Band gap and ionisation energy of sheets that contain magnesium

This table covers 6 sheets that contain magnesium. For each crystal it gives band gap and ionisation energy. The values come from PBE+D3(BJ) calculations run in Quantum ESPRESSO. The calculations start from structures that had already been relaxed with LDA.

```
crystal   band gap (eV)  ionisation energy (eV)
MgBr2              5.02                   7.245
Mg4I3Br5           4.02                   6.300
MgI2               3.66                   6.265
MgPb2O3            2.74                   4.552
MgGe2O3            2.58                   4.712
MgSn2O3            2.36                   4.906
```

In this table, a larger band gap tends to go with a higher ionisation energy. The tendency has exceptions. MgPb2O3 and MgSn2O3 are an example of an exception. Although the band gap of MgPb2O3 is larger, at 2.74 eV against 2.36 eV, its ionisation energy is lower, at 4.552 eV against 4.906 eV.